Computed bulk modulus, formation energy and shear modulus of crystals that contain antimony

Listed: 7 crystals that contain antimony, with their bulk modulus, formation energy and shear modulus from MACE-MPA-0 calculations in MACE 0.3.16.

\begin{tabular}{lrrrr}
\hline
crystal & structure & bulk modulus (GPa) & formation energy (eV/atom) & shear modulus (GPa) \\
\hline
NiSb & NiAs type & 108.54 & -0.28 & 57.3 \\
Al4SbAs2P & Pm & 75.83 & -0.41 & 34.3 \\
Gd4BiSbO4 & P4/mmm & 73.34 & -2.76 & 32.8 \\
K2BiSbO6 & R3 & 61.65 & -1.56 & 27.9 \\
Ga4Sb3As & P-43m & 49.65 & -0.19 & 26.3 \\
YCd4SbS2O2 & P4/mmm & 58.40 & -0.85 & 19.4 \\
Ba4BiSb & Cmmm & 21.52 & -0.81 & 11.7 \\
\hline
\end{tabular}

The shear modulus tends to be higher where the bulk modulus is higher. This does not hold for YCd4SbS2O2 and Ga4Sb3As. The bulk modulus of YCd4SbS2O2, 58.40 GPa, exceeds the 49.65 GPa of Ga4Sb3As, but the shear modulus of YCd4SbS2O2 is lower: 19.4 GPa against 26.3 GPa. The highest shear modulus belongs to NiSb, at 57.3 GPa. The lowest belongs to Ba4BiSb, at 11.7 GPa.